# Crystals that contain copper: density and volume per atom

We calculated the density and volume per atom of 12 crystals that contain copper with LDA, using VASP 6.6.1. The results are shown in the table below. We should keep in mind that the mean atomic mass is not a calculated result. It is simply read off from the formula.

| crystal | structure | mean atomic mass (u) | density (g/cm³) | volume per atom (Å³) |
|---|---|---|---|---|
| CuAu3 | Cu3Au type | 164 | 17.73 | 15.3 |
| CuAu | P4/mmm | 130 | 15.64 | 13.8 |
| Cu3Pt | Cu3Au type | 96 | 13.37 | 12.0 |
| InCu2 | P6_3/mmc | 81 | 9.45 | 14.2 |
| CuSn | NiAs type | 91 | 8.52 | 17.8 |
| LaCuSb2 | P4/nmm | 111 | 7.89 | 23.5 |
| AlCu3 | Fm-3m | 54 | 7.78 | 11.6 |
| Zr3Cu | Cu3Au type | 84 | 7.51 | 18.6 |
| CuF | wurtzite | 41 | 6.56 | 10.4 |
| CuO | P4_2/mmc | 40 | 6.40 | 10.3 |
| TlCuF6 | Fm-3m | 48 | 5.07 | 15.7 |
| Cu3Sb | ReO3 type | 78 | 4.70 | 27.6 |

The density spans a range from 4.70 g/cm³ for Cu3Sb up to 17.73 g/cm³ for CuAu3. These are the lowest and highest values in the table. As a rule, crystals with a higher density also have a higher mean atomic mass, though the rule does not hold in every case. One exception is given by CuF and Cu3Sb, with values of density of 6.56 g/cm³ and 4.70 g/cm³ and values of mean atomic mass of 41 u and 78 u. Here the crystal with the higher density, CuF, has the lower mean atomic mass. Although the atoms in Cu3Sb are heavier than those in CuF, Cu3Sb is still the less dense of the two. This follows from density being the mean atomic mass divided by the volume per atom: in Cu3Sb each atom takes up 27.6 Å³, compared with 10.4 Å³. A second exception appears when we compare InCu2 with LaCuSb2. The density of InCu2 is 9.45 g/cm³, against 7.89 g/cm³ for LaCuSb2, yet its mean atomic mass of 81 u is lower than the 111 u of LaCuSb2. At first it may seem odd that LaCuSb2 is less dense than InCu2 while having heavier atoms. The explanation lies in the space each atom occupies: 23.5 Å³ in LaCuSb2 against 14.2 Å³ in InCu2. Since density is mean atomic mass over volume per atom, this is enough to make LaCuSb2 the less dense crystal. It is instructive to compare LaCuSb2 with AlCu3. Their density is almost the same (7.89 g/cm³ and 7.78 g/cm³), yet the mean atomic mass is 111 u for LaCuSb2 and 54 u for AlCu3.